### Point defects in crystals that contain titanium: change in volume per atom, distance to the site's neighbours and maximum gap near the Fermi level

Calculations with PBE in VASP 6.6.1 give the change in volume per atom, distance to the site's neighbours and maximum gap near the Fermi level of the 19 point defects in crystals that contain titanium listed here.

| crystal | crystal structure | defect | change in volume (%) | mean distance to neighbours (Å) | max. gap near the Fermi level (eV) |
|---|---|---|---|---|---|
| TiSi3C4 | P3m1 | In-doped, cell of 32 atoms | 3.09 | 2.15 | 0.47 |
| Ti2MnNiO6 | R3 | Cr-doped, cell of 40 atoms | 0.22 | 2.02 | 0.52 |
| HfTiGe2O8 | I-4m2 | Sb-doped, cell of 24 atoms | 5.45 | 2.00 | 0.98 |
| SrTi2PbO6 | Pmm2 | 8.33% N | 1.27 | 1.97 | 1.15 |
| BaSrTi2O6 | Cm | 8.33% N | 0.62 | 2.05 | 1.28 |
| SrTi3Pb2O9 | P4mm | 8.33% V | 0.31 | 1.91 | 1.33 |
| BaTiO3 | Amm2 | 16.7% Ni | -1.55 | 1.92 | 1.40 |
| ZrTi2Pb3O9 | Pmm2 | 11.1% N | -0.38 | 2.09 | 1.50 |
| Ba2TiSnO6 | Fm-3m | Ni-doped, cell of 40 atoms | -2.12 | 2.00 | 1.58 |
| TiGeO4 | Cmmm | Sc-doped, cell of 24 atoms | 2.32 | 2.08 | 1.58 |
| HfTiO4 | P2_12_12 | Bi-doped, cell of 24 atoms | 4.85 | 2.23 | 1.62 |
| Ba2HfTiO6 | Amm2 | 16.7% N | 1.49 | 2.10 | 1.65 |
| HfTi3O8 | P-4m2 | 8.33% Nb | 0.82 | 1.99 | 2.13 |
| ZrTiPb2O6 | I4mm | 25% Bi | -0.36 | 2.38 | 2.14 |
| Ba2ZrTiO6 | P4mm | Hf-doped, cell of 40 atoms | -0.35 | 2.10 | 2.34 |
| HfTiPb2O6 | Pmm2 | Zr-doped, cell of 40 atoms | 0.65 | 2.12 | 2.36 |
| ZrTiO4 | P2_1 | Nb-doped, cell of 24 atoms | 1.19 | 2.07 | 2.52 |
| ZrHf2TiO8 | P-42m | N-doped, cell of 24 atoms | 0.68 | 1.88 | 2.81 |
| Li2TiWO6 | R3 | Ta-doped, cell of 40 atoms | 0.79 | 2.00 | 2.91 |

The largest maximum gap near the Fermi level in the table belongs to Ta-doped Li2TiWO6 (2.91 eV), the smallest to In-doped TiSi3C4 (0.47 eV). There is no obvious connection here between the maximum gap near the Fermi level and the change in volume per atom. Grouping the table shows a mean maximum gap near the Fermi level of 2.26 eV among the 5 crystals that contain zirconium and of 1.50 eV among the remainder.